This table lists the band gaps of 10 crystals of three elements, calculated with PBE in FLEUR. The crystal structures were relaxed beforehand with PBEsol. The column of mean atomic mass is computed from composition, not from the calculations.

| crystal | mean atomic mass (u) | band gap (eV) |
|---|---|---|
| HfPtSi4 (Amm2) | 80.98 | 0.000 |
| ZnSnB4 (Pmmm) | 37.89 | 0.000 |
| Cr2CuSe4 (spinel) | 69.06 | 0.000 |
| TaWSi4 (P4/mmm) | 79.52 | 0.000 |
| Mg4Al3In (R-3m) | 36.62 | 0.000 |
| Pb5Te2S3 (R-3m) | 138.74 | 0.409 |
| ScNiP (half-Heusler) | 44.87 | 0.622 |
| HfNiSi (half-Heusler) | 88.42 | 0.739 |
| Si5PbN8 (R-3m) | 32.83 | 1.058 |
| SrAl2Te4 (I422) | 93.14 | 1.306 |

These data do not suggest a clear dependence of the band gap on the mean atomic mass.

As is usual for PBE, the calculated band gaps are expected to be smaller than measured band gaps.